**Computed band gap, volume per atom and density for crystals that contain zinc**

Using the unnamed code at the PBEsol level, I obtained the band gap, volume per atom and density for 6 crystals that contain zinc, as tabulated below. Unlike the other columns, the mean atomic mass requires no calculation and is derived from the formula alone.

\begin{tabular}{lrrrr}
\hline
crystal & band gap (eV) & mean atomic mass (u) & volume per atom (Å³) & density (g/cm³) \\
\hline
ZnBi3 (Cu3Au type) & 0.0 & 173.08 & 27.4 & 10.5 \\
ZnNi (CsCl type) & 0.0 & 62.04 & 11.5 & 9.0 \\
ZnCu (Pmma) & 0.0 & 64.46 & 12.3 & 8.7 \\
ZnO2 (Pa-3) & 2.3 & 32.46 & 9.6 & 5.6 \\
ZnBrF (R3m) & 1.6 & 54.76 & 18.5 & 4.9 \\
KZnF3 (Cmmm) & 3.7 & 32.29 & 13.3 & 4.0 \\
\hline
\end{tabular}

Crystals with a higher density tend to have a higher mean atomic mass as well. An exception: ZnNi has a higher density than ZnCu (9.0 g/cm³ against 8.7 g/cm³), yet its mean atomic mass of 62.04 u is lower than the 64.46 u of ZnCu. Density is the mean atomic mass divided by the volume per atom. Thus ZnCu, with a volume per atom of 12.3 Å³ against 11.5 Å³ for ZnNi, ends up less dense although its atoms are heavier. ZnBi3 shows the highest density in the table, 10.5 g/cm³, while KZnF3 shows the lowest, 4.0 g/cm³. I note that PBEsol typically underestimates band gaps relative to measurement.